Table of crystals that contain platinum with computed elastic constant C11, mean nearest-neighbour distance and formation energy

We computed elastic constant C11, mean nearest-neighbour distance and formation energy with MACE-MPA-0 in MACE for 8 crystals that contain platinum, and the table gives the results.

| crystal | C11 (GPa) | mean nearest-neighbour distance (Å) | formation energy (eV/atom) |
|---|---|---|---|
| Co3Cu2Pt3 (R3m) | 356.3 | 2.5643 | 0.0025 |
| NiCu2Pt (R3m) | 308.2 | 2.5564 | -0.0301 |
| MnCo3Ni3Pt (P-4m2) | 271.7 | 2.5257 | -0.0273 |
| Fe2Pd3Pt2 (I4/mmm) | 264.2 | 2.6703 | -0.1006 |
| MgScPtSi (P6_3mc) | 214.5 | 2.6595 | -0.7630 |
| Fe5Pt3 (Im-3m) | 189.8 | 2.6174 | -0.0978 |
| AlPt (CsCl type) | 141.7 | 2.6656 | -0.9264 |
| PtGe4 (P4/nbm) | 108.7 | 2.6390 | -0.0905 |

- The elastic constant C11 and the formation energy tend to go up together: where the elastic constant C11 is higher, the formation energy is mostly higher as well.
- Look at MgScPtSi and PtGe4 to see that the rule is not strict: MgScPtSi has a higher elastic constant C11 (214.5 GPa against 108.7 GPa), but a lower formation energy (-0.7630 eV/atom against -0.0905 eV/atom).
- Of all entries, Co3Cu2Pt3 has the highest elastic constant C11, at 356.3 GPa, and PtGe4 the lowest, at 108.7 GPa.